We calculated the band gap, mean nearest-neighbour distance and effective hole mass of 10 crystals of space group Fdd2. The method was r2SCAN, and the program was VASP. The results fill the table below.

| crystal | band gap (eV) | mean nearest-neighbour distance (Å) | hole mass (mₑ) |
|---|---|---|---|
| Sr3Sb4 | 0.503 | 3.096 | 0.776 |
| Ba3P4 | 0.682 | 2.648 | 0.863 |
| P2Se5 | 0.843 | 2.152 | 0.951 |
| Sb2O3 | 3.492 | 1.958 | 1.056 |
| Sr3As4 | 0.860 | 2.772 | 1.067 |
| In2O3 | 1.183 | 2.118 | 1.151 |
| As2O3 | 4.002 | 1.783 | 1.261 |
| Ca3P4 | 1.098 | 2.509 | 1.314 |
| ZrP2S6 | 2.406 | 2.080 | 1.594 |
| Au2O3 | 1.223 | 1.984 | 2.109 |

Sr3Sb4 has the largest mean nearest-neighbour distance in the table, at 3.096 Å. As2O3 has the smallest, at 1.783 Å. There is a clear trend. A larger mean nearest-neighbour distance tends to come with a smaller band gap. A few crystals may break it. Not every crystal fits. Sr3As4 has a larger mean nearest-neighbour distance than Ba3P4, 2.772 Å against 2.648 Å. Yet its band gap is larger, 0.860 eV against 0.682 eV.